# Calculated mean nearest-neighbour distance, maximum atomic spin moment, work function and density of states near the Fermi level for films with (110) faces that contain copper

This table gathers the mean nearest-neighbour distance, maximum atomic spin moment, work function and density of states near the Fermi level of 10 films with (110) faces that contain copper, all computed at the PBE level with GPAW.

| crystal | crystal structure | film | mean nearest-neighbour distance (Å) | max. spin moment of an atom (μB) | work function (eV) | DOS within 0.2 eV of the Fermi level (states/eV per atom) |
|---|---|---|---|---|---|---|
| YZr2Cu3(110) | – | 7 Å, Zr at the surface | 2.83 | 0.3 | 3.75 | 1.265 |
| Mn3Cu2Pt5Sb5(110) | – | 11 Å, Cu at the surface | 2.61 | 3.8 | 4.64 | 0.438 |
| MnZn2Cu(110) | P4/mmm | 5.8 Å | 2.58 | 3.4 | 4.31 | 0.625 |
| CoCu2Ag(110) | P4/mmm | 7.6 Å | 2.50 | 1.7 | 4.37 | 0.700 |
| Fe3Ni5Cu2(110) | – | 9 Å, Cu at the surface | 2.48 | 2.8 | 4.68 | 0.846 |
| NiCuRu(110) | I4mm | 7.3 Å | 2.48 | 0.9 | 4.77 | 1.307 |
| Fe2NiCu(110) | P4/mmm | 7.1 Å | 2.47 | 2.9 | 4.48 | 0.815 |
| Fe2CoCu(110) | Pmmm | 8.3 Å | 2.46 | 2.7 | 4.83 | 1.020 |
| Co2Cu(110) | I4/mmm | 7.2 Å | 2.41 | 1.8 | 4.68 | 0.981 |
| AlCoCu(110) | half-Heusler | 3.9 Å | 2.40 | 1.1 | 4.29 | 0.959 |

Where the maximum atomic spin moment is larger, the density of states near the Fermi level is generally lower. The trend fails for Fe3Ni5Cu2(110) against CoCu2Ag(110): Fe3Ni5Cu2(110) leads in maximum atomic spin moment (2.8 μB against 1.7 μB), but its density of states near the Fermi level is higher (0.846 states/eV per atom against 0.700 states/eV per atom). A further departure from the trend concerns Fe2CoCu(110) and AlCoCu(110). Although the maximum atomic spin moment of Fe2CoCu(110) is larger, at 2.7 μB compared with 1.1 μB, its density of states near the Fermi level is higher, with 1.020 states/eV per atom against 0.959 states/eV per atom for AlCoCu(110).